### Calculated band gaps of crystals of space group I4/mmm that contain oxygen

We calculated the band gaps of 10 crystals of space group I4/mmm that contain oxygen with PBE, using GPAW 26.7.0, and collect the results here. We took the structures as relaxed with PBEsol and did not relax them again. Only the mean atomic mass is not a calculated result. It is obtained from the chemical formula.

```
crystal        band gap (eV)  mean atomic mass (u)
KCuO                   1.305                  39.5
Ba4TaNbRu2O12          0.000                  60.9
Hf2TiN2O               0.000                  74.8
Ba2TiO4                1.848                  55.2
Ba2HfO4                3.455                  73.9
NaLiLa2Ti4O12          2.054                  34.6
Ca4Sb2O                0.885                  60.0
Mg2ZnO3                2.447                  27.0
Zr2TiN2O               0.000                  45.7
Ba2ZrO4                3.117                  61.4
```

Along Ba2TiO4 1.848 eV, Ba2ZrO4 3.117 eV, Ba2HfO4 3.455 eV, where one element moves down its group and the rest stays the same, the band gap goes up at every step. In this table there is no clear relation between the mean atomic mass and the band gap. With almost equal mean atomic mass (60.9 u for Ba4TaNbRu2O12, 61.4 u for Ba2ZrO4), these two still differ clearly in band gap: 0.000 eV against 3.117 eV.

Keep in mind that PBE usually gives band gaps below the measured ones. Calculations of this kind do not show whether all of these crystals can be made. Some of them exist only on paper.